# Results for films with (111) faces: maximum atomic spin moment, work function, density of states near the Fermi level and surface energy

The table below lists the maximum atomic spin moment, work function, density of states near the Fermi level and surface energy of 8 films with (111) faces. All values were calculated with PBE in GPAW 26.7.0.

```
crystal,crystal structure,film,max. spin moment of an atom (μB),work function (eV),DOS within 0.2 eV of the Fermi level (states/eV per atom),surface energy (J/m²)
VPt3(111),Cu3Au type,6.8 Å,1.40,5.21,1.31,1.743
Ni3Pt(111),Cu3Au type,4.2 Å,0.81,5.18,1.79,1.765
Ni(111),fcc,16.3 Å,0.73,5.05,1.73,1.923
FeNi3(111),Cu3Au type,4.1 Å,2.89,4.99,1.16,2.002
FeSi2(111),fluorite,15.6 Å,0.00,4.93,0.88,1.358
Fe3Pt(111),Cu3Au type,4.3 Å,2.89,4.76,1.21,1.897
MnNi3(111),Cu3Au type,4.1 Å,3.55,4.74,1.12,1.994
Fe(111),bcc,9.0 Å,2.79,3.91,1.16,2.759
```

At 5.21 eV, the work function of VPt3(111) is the largest in this set, while Fe(111) has the smallest work function, 3.91 eV. In this table, a higher density of states near the Fermi level mostly goes along with a larger work function.

This does not hold for Fe(111) and FeSi2(111). Although Fe(111) has the higher density of states near the Fermi level of the two (1.16 states/eV per atom against 0.88 states/eV per atom), its work function is smaller, at 3.91 eV against 4.93 eV. Taken together, the 4 crystals in the table that contain iron have a mean work function of 4.65 eV. For the other crystals, the mean is 5.04 eV.